Below are 14 crystals of four elements with their minimum optical phonon frequency, Poisson's ratio, elastic constant C44 and formation energy. The values come from PET-OMat-S+D3(BJ) calculations in UPET 0.3.1.

| crystal | structure | min. optical phonon at Γ (cm⁻¹) | Poisson's ratio | C44 (GPa) | formation energy (eV/atom) |
|---|---|---|---|---|---|
| ZnCd2Te2Se | P3m1 | 23 | 0.3480 | 12.1 | −0.42 |
| LiGa2AgS4 | I-42m | 59 | 0.3328 | 25.5 | −0.84 |
| MgZn2Te2Se | I-4m2 | 44 | 0.3287 | 22.4 | −0.58 |
| Rb4CdAsP | R3m | 31 | 0.3100 | 3.9 | −0.33 |
| AlGa2In3Sb6 | P3m1 | 19 | 0.3025 | 17.0 | −0.03 |
| GeSnSe3S | P3m1 | 27 | 0.3006 | 9.1 | −0.29 |
| Al2BAsP2 | I-4m2 | 95 | 0.2761 | 58.4 | −0.23 |
| TiSn2Se5S | P3m1 | 21 | 0.2647 | 10.2 | −0.62 |
| InBSbP | P3m1 | 64 | 0.2571 | 30.8 | 0.15 |
| Al4SeC2S | I-4 | 159 | 0.2524 | 95.7 | −0.53 |
| Sc2AlInN4 | R-3m | 117 | 0.2519 | 103.7 | −1.30 |
| Al4TeSe2S | R3m | 22 | 0.2372 | 8.7 | −0.58 |
| AlGa2BN4 | P-42m | 192 | 0.2342 | 183.7 | −0.83 |
| LuY2Ni3Sb3 | P3m1 | 83 | 0.2298 | 77.6 | −0.94 |

Crystals with a higher elastic constant C44 mostly have a higher minimum optical phonon frequency as well. The tendency does not hold for AlGa2In3Sb6 and Rb4CdAsP. Although AlGa2In3Sb6 has the higher elastic constant C44 of the two (17.0 GPa, 3.9 GPa), its minimum optical phonon frequency of 19 cm⁻¹ is lower than the 31 cm⁻¹ of Rb4CdAsP. Not every crystal here need be one that can be made, since some exist only on paper, and the calculations do not settle this.